We start from a table of 10 point defects in crystals that contain gallium. The columns give the defect formation energy and density of states near the Fermi level, which were obtained from r2SCAN calculations run in the unnamed code.

| crystal | crystal structure | defect | defect formation energy (eV) | DOS within 0.4 eV of the Fermi level (states/eV per atom) |
|---|---|---|---|---|
| Th2Ga | I4/mcm | Th vacancy, cell of 23 atoms | 3.06 | 1.1 |
| ThGa | Pnma | Th vacancy (site 2 of 2), cell of 31 atoms | 2.19 | 0.8 |
| LaMgGa | P-62m | La-on-Ga antisite (next to 6 La and 3 Mg), cell of 27 atoms | 3.27 | 0.6 |
| GaFe3Ge2 | P6/mmm | Ge vacancy, cell of 35 atoms | 2.25 | 0.5 |
| Ga2InAu2 | P6_3/mmc | Ga vacancy, cell of 29 atoms | 0.99 | 0.3 |
| Ga2Ag9Sn | P-3m1 | O interstitial, cell of 37 atoms | -1.11 | 0.3 |
| LaGa3Cu | I4mm | Ga-on-Cu antisite, cell of 25 atoms | -0.01 | 0.3 |
| Ga5Pd | I4/mcm | Pd-on-Ga antisite (9-fold site), cell of 48 atoms | 0.65 | 0.3 |
| Al2Ga2AsPN2 | P2 | Ga-on-P antisite, cell of 32 atoms | 2.22 | 0.1 |
| GaAgO2 | P3m1 | Ga-on-Ag antisite, cell of 36 atoms | -2.93 | 0.1 |

In most rows, the defect formation energy is higher when the density of states near the Fermi level is higher. This is a tendency rather than a strict rule. An exception appears with the O interstitial in Ga2Ag9Sn and the Ga-on-P antisite in Al2Ga2AsPN2. Although the O interstitial in Ga2Ag9Sn has the higher density of states near the Fermi level (0.3 states/eV per atom against 0.1 states/eV per atom), its defect formation energy of -1.11 eV is lower than the 2.22 eV of the Ga-on-P antisite in Al2Ga2AsPN2.